## Calculated Poisson's ratio, Young's modulus and Debye temperature for crystals of space group C2/m

This table contains calculated values of the Poisson's ratio, Young's modulus and Debye temperature for 15 crystals of space group C2/m. The calculations were made with SevenNet-l3i5 in SevenNet 0.13.0. Unlike the other values, the mean atomic mass is obtained from the formula alone.

| crystal | mean atomic mass (u) | Poisson's ratio | Young's modulus (GPa) | elastic Debye temperature (K) |
|---|---|---|---|---|
| Na6ZnAlSn | 39 | 0.401 | 10 | 138 |
| Pb2SeS | 131 | 0.298 | 59 | 188 |
| Bi4PIO4 | 106 | 0.275 | 63 | 206 |
| Lu2Pb2O7 | 80 | 0.396 | 54 | 207 |
| CoRu5Sn6 | 106 | 0.383 | 93 | 241 |
| RbKTa2O6 | 58 | 0.321 | 70 | 279 |
| Na8NbGaO8 | 26 | 0.350 | 37 | 297 |
| Nb2As3 | 82 | 0.308 | 107 | 298 |
| Y2Si2S7 | 42 | 0.317 | 59 | 323 |
| Zr3Hf2S10 | 63 | 0.337 | 101 | 329 |
| Ba2SrCdFe2O6 | 57 | 0.258 | 113 | 363 |
| AlIn6N7 | 58 | 0.290 | 180 | 430 |
| HfNb2N3 | 68 | 0.351 | 236 | 441 |
| CoNi2Rh | 70 | 0.327 | 263 | 464 |
| Y6ScAlN8 | 45 | 0.258 | 236 | 575 |

Where the Young's modulus is higher, the Debye temperature is usually higher too. An exception is Bi4PIO4: its Young's modulus is higher than that of Na8NbGaO8 (63 GPa against 37 GPa), yet its Debye temperature is lower (206 K against 297 K). A Young's modulus of 263 GPa is calculated for CoNi2Rh, the highest value in the table. The lowest, 10 GPa, belongs to Na6ZnAlSn. Crystals that contain nitrogen, 3 in number, have a mean Young's modulus of 217 GPa. For the others the mean is 86 GPa.